For this exercise, the band gap, effective electron mass and effective hole mass of 8 crystals that contain arsenic were calculated with r2SCAN+rVV10, using VASP, and collected in the table below. Before these calculations, the crystal structures had been relaxed with PBE. The mean atomic mass needed no calculation of the kind described above, since it followed from the formula alone.

```
crystal      structure  mean atomic mass (u)  band gap (eV)  electron mass (mₑ)  hole mass (mₑ)
In6AsP5           P3m1                    77          0.587                0.05             0.2
Al12SbAsP10       Amm2                    35          1.155                0.30             0.4
AlGa4As5           R3m                    68          0.792                0.05             0.1
Al4Ga3As7          R3m                    60          1.213                0.08             0.2
AlGa3InAs5         R3m                    73          0.413                0.04             0.1
Al3GaB2As6          Cm                    52          0.577                0.24             0.2
Ga8As3P5            Pm                    59          1.265                0.17             0.2
Al6AsP5           P3m1                    33          1.929                0.34             0.4
```

The largest effective electron mass in the table belonged to Al6AsP5, at 0.34 mₑ, while AlGa3InAs5 had the smallest effective electron mass, at 0.04 mₑ. When the crystals were compared by effective electron mass and by mean atomic mass, a larger effective electron mass was mostly matched by a lower mean atomic mass. Comparing In6AsP5 with AlGa3InAs5 gave a counterexample. The effective electron mass of In6AsP5, 0.05 mₑ, was larger than that of AlGa3InAs5, 0.04 mₑ, whereas its mean atomic mass, 77 u, was higher than the 73 u found for AlGa3InAs5. Taking only the 5 crystals that contain gallium, we obtained a mean effective electron mass of 0.12 mₑ, compared with 0.23 mₑ for all others.